**Outward shift of the neighbours and maximum shift of a host atom of point defects in crystals that contain sulfur**

The outward shift of the neighbours and maximum shift of a host atom of 15 point defects in crystals that contain sulfur are tabulated below. I obtained them from calculations with SevenNet-0, carried out in SevenNet 0.13.0.

\begin{tabular}{lrrrr}
\hline
crystal & crystal structure & defect & mean outward shift of neighbours (Å) & max. shift of a host atom (Å) \\
\hline
MgZn2Cd3Se2S4 & P3m1 & Zn-on-Se antisite (next to 1 Mg and 3 Zn), cell of 36 atoms & 0.04 & 0.052 \\
ZnCd3S4 & P-43m & Zn vacancy, cell of 31 atoms & -0.05 & 0.084 \\
VWS4 & – & V vacancy, sheet, cell of 35 atoms & 0.05 & 0.090 \\
Mg3Cd3Te2S4 & Pm & Cd-on-Mg antisite (site 1 of 3), cell of 48 atoms & 0.09 & 0.095 \\
HfS2 & – & Hf vacancy, sheet, cell of 35 atoms & -0.05 & 0.099 \\
ScInS3 & P6\_3/mmc & Sc vacancy, cell of 29 atoms & -0.05 & 0.103 \\
Cr2CdS4 & spinel & Cr-on-Cd antisite, cell of 28 atoms & -0.15 & 0.150 \\
ZnCd5Se3S3 & P3m1 & Cd vacancy (site 1 of 5), cell of 35 atoms & -0.11 & 0.174 \\
CdS & I-4m2 & Cd vacancy, −0.5\% biaxial strain in the (001) plane, cell of 31 atoms & -0.18 & 0.182 \\
RbLaS2 & R-3m & S vacancy, −2\% biaxial strain in the (0001) plane, cell of 27 atoms & 0.21 & 0.214 \\
FeS2 & Pnnm & S-on-Fe antisite, +2\% biaxial strain in the (001) plane, cell of 24 atoms & 0.20 & 0.231 \\
AlTlSeS & R3m & Tl-on-Al antisite, cell of 28 atoms & 0.25 & 0.296 \\
NaS2 & I-42d & Na vacancy (6-fold site), cell of 23 atoms & 0.04 & 0.428 \\
Sn3Se3S & – & Se-on-Sn antisite (next to 2 S and 2 Se), sheet, cell of 28 atoms & -0.03 & 0.564 \\
Ga2Se2S & Imm2 & Se vacancy, cell of 44 atoms & -0.13 & 0.742 \\
\hline
\end{tabular}

Maximum shift of a host atom and outward shift of the neighbours do not appear to be related in any obvious way here.